The Young's modulus and volume per atom of 17 crystals of four elements were computed at the SevenNet-l3i5 level with SevenNet 0.13.0. The table below collects the results.

```
crystal,structure,Young's modulus (GPa),volume per atom (Å³)
HfTiTaN3,P3m1,230.66,10.8
Mg2ZnSiO5,Cmme,166.05,10.8
Mg4SiGeO8,P3m1,152.51,11.1
Mn3FeCo4P4,Pm,167.26,11.2
ZrHfTiN3,P3m1,319.75,11.2
Hf3Nb4C3N4,Cm,316.78,11.6
ScZnInO4,R3m,134.90,13.1
K2NbSbO6,Fm-3m,265.20,13.1
NaHf2BiO6,Fm-3m,195.25,13.9
BaCaHf2O6,Pm,103.60,14.5
HfTi4Ta5Si6,Amm2,194.56,15.8
LaTaSe2O2,R-3m,91.31,19.0
Li2TaNbS6,R-3,77.84,19.1
HfSi4Ge6Sn,C222,61.88,23.8
Al6Sb3AsP2,Cm,67.57,25.8
Zn3HgTe3S,Pmm2,47.05,28.8
MgCdPb2As4,I-4,35.22,30.5
```

The mean volume per atom was 11.2 Å³ for the 3 crystals that contain nitrogen, and 17.9 Å³ for the rest. Young's modulus and volume per atom tended to move in opposite directions: where the Young's modulus was higher, the volume per atom was mostly smaller. One exception was K2NbSbO6: its Young's modulus was higher than that of Mg2ZnSiO5 (265.20 GPa against 166.05 GPa), yet its volume per atom was larger (13.1 Å³ against 10.8 Å³).